The densities of states near the Fermi level in this table rest on calculations with TPSS in Quantum ESPRESSO and cover 7 crystals that contain iridium. A separate method, PBEsol, supplies the relaxed crystal structures used here. The mean atomic mass does not come from the calculations. It follows from the formula. The calculations leave open whether all of these crystals can be made, and some of them exist only on paper.

| crystal | structure | mean atomic mass (u) | DOS within 0.2 eV of the Fermi level (states/eV per atom) |
|---|---|---|---|
| SrIr2 | cubic Laves | 157 | 1.0 |
| Li3Hf2Ir3B | R3m | 107 | 0.6 |
| Li3Zr2Ir3B | R3m | 88 | 0.6 |
| TiIrSi2 | P2_1/m | 74 | 0.5 |
| Al4NiCuIr2 | Cmmm | 77 | 0.3 |
| Ni2PdIrSi4 | Pm | 66 | 0.2 |
| Ni2PtIrSi4 | Pm | 77 | 0.2 |

A higher mean atomic mass generally goes along with a higher density of states near the Fermi level in this table, although the trend is not strict. Ni2PtIrSi4 runs against this trend. Its mean atomic mass is higher than that of TiIrSi2 (77 u against 74 u), yet its density of states near the Fermi level is lower (0.2 states/eV per atom against 0.5 states/eV per atom). Among the crystals that contain nickel, 3 in number, the density of states near the Fermi level averages 0.2 states/eV per atom. Among the rest it averages 0.7 states/eV per atom.